## Films that contain boron, calculated minimum direct gap and electron affinity

The table below lists the minimum direct gap and electron affinity of 10 films that contain boron, calculated with PBE+D3(BJ) in GPAW 26.7.0. All calculations used structures previously relaxed at the PBE level.

```
crystal            crystal structure                    film  minimum direct gap (eV)  electron affinity (eV)
B2AsN(010)                      C2/m                   5.3 Å                    0.566                     4.8
AlB2AsP2(11-20)                 P3m1                   8.7 Å                    0.830                     4.6
BAs(110)                 zinc blende                  15.3 Å                    1.450                     4.6
GaBP2(11-20)                    P3m1                   8.8 Å                    1.080                     4.3
GaBAs2(11-20)                    R3m                   7.5 Å                    1.041                     4.2
Al5B5Sb2N8(11-20)                  –  7 Å, Sb at the surface                    1.386                     3.9
Al5B5As2N8(11-20)                  –  7 Å, As at the surface                    1.625                     3.8
BAsO4(100)                       I-4                   4.6 Å                    2.841                     3.6
Al5B5P2N8(11-20)                   –   7 Å, P at the surface                    1.867                     3.6
AlBN2(11-20)                       –   7 Å, N at the surface                    2.483                     2.5
```

Of all entries, BAsO4(100) had the largest minimum direct gap (2.841 eV) and B2AsN(010) the smallest (0.566 eV). Crystals with a larger minimum direct gap generally had a smaller electron affinity. BAs(110) and GaBAs2(11-20) went against this trend. BAs(110) had the larger minimum direct gap of the two (1.450 eV against 1.041 eV), yet its electron affinity was larger: 4.6 eV against 4.2 eV.